### Computed maximum shift of a host atom and defect formation energy for point defects in crystals that contain tantalum

For 11 point defects in crystals that contain tantalum, the table gives the maximum shift of a host atom and defect formation energy as LDA calculations in the unnamed code yield them.

| crystal | crystal structure | defect | max. shift of a host atom (Å) | defect formation energy (eV) |
|---|---|---|---|---|
| TaRe | Cmmm | Re-on-Ta antisite, cell of 32 atoms | 0.035 | 0.33 |
| TiTaNbC3 | Cm | Ta-on-Ti antisite, +0.75% biaxial strain in the (10-10) plane, cell of 24 atoms | 0.018 | 0.49 |
| Ta4GeC3 | P-43m | C vacancy, cell of 63 atoms | 0.145 | 1.53 |
| TaNbTe2S2 | P-6m2 | Nb vacancy, cell of 23 atoms | 0.096 | 1.93 |
| Ta3NbO10 | Pm | Nb interstitial, cell of 29 atoms | 0.529 | 2.24 |
| Hf3TaNb2N6 | P3m1 | Hf vacancy (site 3 of 3), cell of 47 atoms | 0.062 | 2.92 |
| Ta2Nb4C3 | Cm | Nb vacancy (site 4 of 4), cell of 26 atoms | 0.087 | 5.14 |
| TaNbN2 | Imm2 | N vacancy, cell of 31 atoms | 0.024 | 5.33 |
| Ta2NbN3 | R32 | N vacancy, cell of 23 atoms | 0.018 | 5.38 |
| BaTaNb2O6 | Amm2 | O vacancy (next to 2 Nb and 2 Ta), cell of 29 atoms | 0.455 | 5.51 |
| K2TaNbO6 | P4/mmm | O vacancy (next to 1 Nb and 1 Ta), cell of 29 atoms | 0.109 | 6.03 |

The defect formation energy varies from crystal to crystal without any evident link to the maximum shift of a host atom. A mean maximum shift of a host atom of 0.364 Å characterizes the 3 crystals that contain oxygen, while the remaining crystals average 0.061 Å.